We calculated the mean nearest-neighbour distance and surface energy of 13 films with (11-20) faces with PET-OMat-S in UPET. The results are collected in the table.

```
crystal          crystal structure   film  mean nearest-neighbour distance (Å)  surface energy (J/m²)
Pb3SeS2(11-20)               P-3m1  4.2 Å                                2.753                   0.18
GaSb(11-20)               wurtzite  4.3 Å                                2.639                   0.36
GaInSbAs(11-20)                R3m  6.6 Å                                2.605                   0.34
NiCuSb2(11-20)               P-3m1  8.1 Å                                2.546                   0.83
InNi4Sb(11-20)               P-6m2  4.3 Å                                2.524                   0.93
CrAgSe2(11-20)                 R3m  5.6 Å                                2.481                   0.43
Ni2SeS(11-20)                P-6m2  5.4 Å                                2.266                   0.40
GaBP2(11-20)                  P3m1  7.0 Å                                2.047                   0.49
TiMoC(11-20)                  P3m1  4.5 Å                                2.039                   2.92
Ti3NbN4(11-20)                R-3m  6.0 Å                                2.007                   2.41
ZrSiC2(11-20)                  R3m  9.9 Å                                1.945                   1.00
MoGeC2(11-20)                 P3m1  6.4 Å                                1.941                   1.71
EuCuO2(11-20)                 R-3m  3.7 Å                                1.889                   0.59
```

The mean nearest-neighbour distance ranges from 1.889 Å for EuCuO2(11-20) to 2.753 Å for Pb3SeS2(11-20). The surface energy and the mean nearest-neighbour distance tend to run in opposite directions: a higher surface energy usually comes with a smaller mean nearest-neighbour distance. The tendency fails for TiMoC(11-20) and EuCuO2(11-20). Although TiMoC(11-20) has the higher surface energy, 2.92 J/m² against 0.59 J/m², its mean nearest-neighbour distance of 2.039 Å is larger than the 1.889 Å of EuCuO2(11-20).